Using GPAW with PBE+D3(BJ), we computed the band gap and electron affinity of 8 films that contain lithium. The table gives the values. The structures used here had been relaxed beforehand with PBEsol.

| crystal | crystal structure | film | band gap (eV) | electron affinity (eV) |
|---|---|---|---|---|
| LiSbTe2(11-20) | R-3m | 8.5 Å | 0.674 | 3.8 |
| LiSbS2(001) | C2/c | 5.5 Å | 0.709 | 3.9 |
| LiInTe2(11-20) | P3m1 | 6.8 Å | 1.273 | 4.1 |
| LiGaS2(10-10) | P-3m1 | 12.2 Å | 1.524 | 4.7 |
| Li3AlGa2O6(010) | C2/m | 13.0 Å | 2.764 | 2.9 |
| Na4Li2S3(111) | – | 11 Å, Li at the surface | 2.790 | 2.4 |
| Li2HCl(10-10) | R-3m | 5.8 Å | 4.085 | 1.3 |
| LiF(001) | rock salt | 4.0 Å | 6.769 | 0.9 |

The largest electron affinity in the table was found for LiGaS2(10-10), at 4.7 eV. The smallest electron affinity was that of LiF(001), at 0.9 eV. In most cases, the crystals with the larger band gap showed the smaller electron affinity. The trend did not hold for LiGaS2(10-10) and LiSbTe2(11-20): LiGaS2(10-10) had the larger band gap (1.524 eV, against 0.674 eV for LiSbTe2(11-20)), but its electron affinity, 4.7 eV, was larger than that of LiSbTe2(11-20), 3.8 eV.